Calculations with PBEsol in VASP were carried out for 11 point defects in crystals that contain cobalt. The resulting density of states near the Fermi level and maximum shift of a host atom are summarized in the table.

```
crystal	crystal structure	defect	DOS within 0.4 eV of the Fermi level (states/eV per atom)	max. shift of a host atom (Å)
HfCo4Mo	F-43m	Mo-on-Co antisite, cell of 24 atoms	1.444	0.12
TaNbCo4	F-43m	Ta-on-Co antisite, cell of 24 atoms	1.332	0.11
CoNiB	Fmmm	Ni vacancy, −2.4% biaxial strain in the (100) plane, cell of 23 atoms	0.866	0.15
TiCoSi	P-62m	Si vacancy (next to 6 Co and 3 Ti), cell of 26 atoms	0.792	0.51
Co3Sn2S2	R-3m	Sn vacancy (6-fold site), cell of 27 atoms	0.549	0.16
CoSi2	fluorite	Co interstitial, cell of 25 atoms	0.348	0.09
CoNiSi4	R-3m	Si vacancy (10-fold site), cell of 23 atoms	0.300	0.02
TiCoNiSi6	P3m1	Co-on-Ni antisite, cell of 36 atoms	0.296	0.03
CoNi3Si8	Cmmm	Si interstitial, cell of 25 atoms	0.293	0.26
CoNi2Si6	P-3m1	Si vacancy (next to 1 Co and 3 Ni), cell of 35 atoms	0.252	0.09
Co3NiSi8	Pm-3m	Si-on-Co antisite, cell of 24 atoms	0.249	0.13
```

Within this set, the maximum shift of a host atom cannot be inferred from the density of states near the Fermi level, as no clear trend connects the two.